The table lists the Debye temperature, density and Poisson's ratio of 6 crystals of four elements, calculated with PBE in VASP.

```
crystal     structure  elastic Debye temperature (K)  density (g/cm³)  Poisson's ratio
Mg2ZnCdSe4      P-42m                          230.6             4.21             0.33
MgHgTeSe          R3m                          164.9             5.62             0.34
Li2HfWO6           R3                          504.1             7.19             0.22
BaCaHf2O6        Pmm2                          438.3             7.27             0.28
CeCuSnH         P-3m1                          314.2             7.49             0.25
ScZrRu6C2      P4/mmm                          562.9             9.35             0.24
```

The calculations placed ScZrRu6C2 at the top of the range in density, with 9.35 g/cm³, and Mg2ZnCdSe4 at the bottom, with 4.21 g/cm³. A higher Debye temperature was, as a rule, accompanied by a higher density. The tendency did not hold for Li2HfWO6 compared with CeCuSnH: with a higher Debye temperature (504.1 K against 314.2 K), Li2HfWO6 had a lower density, 7.19 g/cm³ against 7.49 g/cm³.